# Crystals of space group P-62m: volume per atom and band gap

Calculated with LDA in CP2K 2026.2, the volume per atom and band gap of 11 crystals of space group P-62m are summarized in the following table.

```
crystal   volume per atom (Å³)  band gap (eV)
ZnNiAg                  13.501           0.00
AlBN2                   10.639           2.38
Mo6Si2Ge                14.320           0.00
GaB5N6                   9.429           3.74
ScB5N6                   9.135           2.28
AlB5N6                   9.274           3.72
B6AsN5                  10.019           0.67
BSbN2                   11.805           0.00
InB5N6                   9.780           3.16
B6SbN5                  10.513           0.00
Mg5In                   22.246           0.00
```

- The band gap shows no steady trend down the group: AlB5N6 3.72 eV, GaB5N6 3.74 eV, InB5N6 3.16 eV.
- A larger volume per atom mostly goes together with a smaller band gap.
- Exceptions do occur. AlBN2 has a larger volume per atom than B6AsN5 (10.639 Å³ against 10.019 Å³), yet its band gap is larger (2.38 eV against 0.67 eV).
- Likewise, GaB5N6 shows a larger volume per atom than ScB5N6 (9.429 Å³ and 9.135 Å³, respectively) but a band gap that is larger (3.74 eV against 2.28 eV).
- Although their volumes per atom are almost equal, 10.639 Å³ for AlBN2 and 10.513 Å³ for B6SbN5, the band gaps differ markedly: 2.38 eV against 0.00 eV.
- For the 8 entries that contain boron, the mean band gap is 1.99 eV, against 0.00 eV for the others.